### Calculated effective hole mass and minimum direct gap of crystals of four elements

Using PBE as implemented in CP2K, the effective hole mass and minimum direct gap of 11 crystals of four elements were calculated. The results are shown below. Structural relaxation had been done earlier, with PBEsol.

```
crystal       structure  hole mass (mₑ)  minimum direct gap (eV)
KLaHf2O6           Pmm2            1.66                      3.9
Sc3Al2GaN6           Cm            1.52                      2.9
HfTiSi2O8         I-4m2            2.13                      2.7
AlGaIn2O6         P-6m2            1.83                      2.2
NbGaPb2O6          Amm2            0.51                      1.9
Ta2Sn2Pb4O13       Imm2            1.21                      1.9
YGaInN3            C2/m            0.66                      0.9
LiAgP2Se6            C2            0.42                      0.8
Zn4Cd3Se3S4         R3m            0.40                      0.8
AlIn2SbP2          Imm2            0.11                      0.3
AlGaInSb3            Cm            0.06                      0.3
```

The 5 crystals that contain oxygen have a mean minimum direct gap of 2.5 eV, and the others one of 1.0 eV. As a rule, though with some exceptions, the crystals with the larger minimum direct gaps also have the larger effective hole masses. For KLaHf2O6 (minimum direct gap 3.9 eV, effective hole mass 1.66 mₑ) and HfTiSi2O8 (minimum direct gap 2.7 eV, effective hole mass 2.13 mₑ), the tendency fails: the larger minimum direct gap belongs to KLaHf2O6, yet its effective hole mass is smaller.